**Computed mean nearest-neighbour distance, formation energy and density in crystals that contain gallium**

The table below lists the mean nearest-neighbour distance, formation energy and density of 8 crystals that contain gallium, which I calculated with PBEsol in VASP. These results said nothing about whether each crystal can actually be made. Some of them exist only on paper.

| crystal | mean nearest-neighbour distance (Å) | formation energy (eV/atom) | density (g/cm³) |
|---|---|---|---|
| CaGa2 (P6_3/mmc) | 2.742 | -0.555 | 4.87 |
| Ta4GaTe4Se4 (F-43m) | 2.553 | -0.589 | 8.45 |
| GaIn3AsN3 (Cm) | 2.142 | 0.050 | 6.46 |
| YSc2Ga2N5 (I4mm) | 2.107 | -1.155 | 5.63 |
| Ga2CdSnO6 (P-6m2) | 2.020 | -1.267 | 6.10 |
| GaFeBi2O6 (R3) | 2.015 | -1.430 | 8.68 |
| MgAl3GaCuO8 (R3m) | 1.928 | -2.513 | 4.48 |
| Al5Ga2N7 (R3m) | 1.899 | -1.243 | 4.11 |

Crystals with a higher formation energy mostly had a larger mean nearest-neighbour distance as well. This did not hold for Al5Ga2N7 compared with GaFeBi2O6. With a higher formation energy of -1.243 eV/atom against -1.430 eV/atom, Al5Ga2N7 still had a smaller mean nearest-neighbour distance, 1.899 Å against 2.015 Å. The smallest mean nearest-neighbour distance belonged to Al5Ga2N7 (1.899 Å) and the largest mean nearest-neighbour distance to CaGa2 (2.742 Å).